**Crystals of two elements and their computed effective hole mass and minimum direct gap**

We computed effective hole mass and minimum direct gap with r2SCAN in GPAW for 13 crystals of two elements, and the table gives the results. Before these calculations, the crystal structures were relaxed with a different method, r2SCAN+D3(BJ).

```
crystal  structure  hole mass (mₑ)  minimum direct gap (eV)
SO2           Aea2            1.81                      3.6
AsI3           R-3            1.32                      2.4
BaO         P4/nmm            1.68                      4.0
InTe          C2/m            0.34                      1.1
HfS2     CdI2 type            0.78                      2.2
PtO2     CdI2 type            2.35                      2.3
AlTe          C2/m            0.54                      2.0
PbO         P4/nmm            2.75                      2.7
HfSe2    CdI2 type            0.32                      1.8
BrF3        Cmc2_1            1.80                      3.0
GaTe          C2/m            0.37                      1.3
MnS2           P-1            1.25                      0.4
GaSe           R3m            0.32                      1.5
```

In the series AlTe 0.54 mₑ, GaTe 0.37 mₑ, InTe 0.34 mₑ, only one element changes, moving down its group, and the effective hole mass falls at every step. On the whole, the minimum direct gap follows the effective hole mass: a crystal with a larger effective hole mass usually has a larger minimum direct gap. The tendency does not hold for MnS2 compared with HfSe2. Although the effective hole mass of MnS2 is larger, at 1.25 mₑ against 0.32 mₑ, its minimum direct gap of 0.4 eV is smaller than the 1.8 eV of HfSe2. Taking the 4 crystals that contain oxygen on their own gives a mean effective hole mass of 2.15 mₑ, against 0.78 mₑ for the others.